**Crystals that contain chlorine: density and volume per atom**

Using VASP 6.6.1 and PBE, the density and volume per atom were calculated for 12 crystals that contain chlorine, as listed in the table below. Keep in mind that the mean atomic mass comes straight from the formula, not from the calculations.

```json
[
  {"crystal": "NaCl", "structure": "zinc blende", "density (g/cm³)": 1.587, "volume per atom (Å³)": 30.57, "mean atomic mass (u)": 29.2},
  {"crystal": "Si2Cl", "structure": "antifluorite", "density (g/cm³)": 2.412, "volume per atom (Å³)": 21.03, "mean atomic mass (u)": 30.5},
  {"crystal": "Si4Cl", "structure": "Im-3m", "density (g/cm³)": 2.475, "volume per atom (Å³)": 19.83, "mean atomic mass (u)": 29.6},
  {"crystal": "SiCl", "structure": "P4/mmm", "density (g/cm³)": 2.705, "volume per atom (Å³)": 19.50, "mean atomic mass (u)": 31.8},
  {"crystal": "TaCl3F", "structure": "Immm", "density (g/cm³)": 3.856, "volume per atom (Å³)": 26.38, "mean atomic mass (u)": 61.3},
  {"crystal": "MgAuCl3", "structure": "cubic perovskite", "density (g/cm³)": 4.164, "volume per atom (Å³)": 26.13, "mean atomic mass (u)": 65.5},
  {"crystal": "LaTlCl4", "structure": "P-1", "density (g/cm³)": 4.222, "volume per atom (Å³)": 31.80, "mean atomic mass (u)": 80.8},
  {"crystal": "AlTlCl3", "structure": "R-3c", "density (g/cm³)": 4.252, "volume per atom (Å³)": 26.38, "mean atomic mass (u)": 67.5},
  {"crystal": "NaPtCl3", "structure": "cubic perovskite", "density (g/cm³)": 4.475, "volume per atom (Å³)": 24.07, "mean atomic mass (u)": 64.9},
  {"crystal": "MoCl", "structure": "R-3m", "density (g/cm³)": 5.747, "volume per atom (Å³)": 18.98, "mean atomic mass (u)": 65.7},
  {"crystal": "Zr3Cl", "structure": "Cu3Au type", "density (g/cm³)": 5.936, "volume per atom (Å³)": 21.62, "mean atomic mass (u)": 77.3},
  {"crystal": "CuAu2Cl3", "structure": "P-3m1", "density (g/cm³)": 7.915, "volume per atom (Å³)": 19.71, "mean atomic mass (u)": 94.0}
]
```

Of all the crystals listed, LaTlCl4 comes out with the largest volume per atom (31.80 Å³), while MoCl has the smallest (18.98 Å³). Sorting the crystals by density does not bring any clear order into the volume per atom. A crystal's density follows directly from two numbers: the mean atomic mass and the volume per atom. Mass in u over volume in Å³, times 1.6605, gives the density in g/cm³. Averaged over the 3 crystals that contain silicon, the volume per atom is 20.12 Å³. For the rest it is 25.07 Å³.